I calculated the surface energy and work function of 10 films that contain silver with PBE in Quantum ESPRESSO, and the results are in the table below.

| crystal | crystal structure | film | surface energy (J/m²) | work function (eV) |
|---|---|---|---|---|
| BaAgRhAs2(100) | I-4m2 | 6.7 Å | 0.5 | 3.5 |
| BaAgO2(001) | Cmcm | 6.6 Å | 0.6 | 3.6 |
| InAg(100) | C2/m | 9.6 Å | 0.5 | 4.1 |
| InAg3(100) | I4/mmm | 8.4 Å | 0.8 | 4.2 |
| CdAg2Sn(010) | P2_1/m | 9.6 Å | 0.4 | 4.2 |
| Al3Ag(010) | C2/m | 5.9 Å | 0.9 | 4.3 |
| NiAgSn2(10-10) | P-3m1 | 3.6 Å | 0.7 | 4.3 |
| AlNiAg(110) | I4mm | 4.2 Å | 1.2 | 4.4 |
| Zn2CuAg(110) | P4/mmm | 8.5 Å | 1.0 | 4.6 |
| NiCuAgSn(100) | Pmn2_1 | 6.7 Å | 0.9 | 4.6 |

The surface energy ranges from 0.4 J/m² for CdAg2Sn(010) to 1.2 J/m² for AlNiAg(110). On the whole, the work function tends to be larger where the surface energy is higher.

This does not hold for BaAgO2(001) and CdAg2Sn(010). Although BaAgO2(001) has a higher surface energy, 0.6 J/m² against 0.4 J/m², its work function of 3.6 eV is smaller than the 4.2 eV of CdAg2Sn(010). For the 3 crystals that contain nickel, the average surface energy is 0.9 J/m². For all the others it is 0.7 J/m².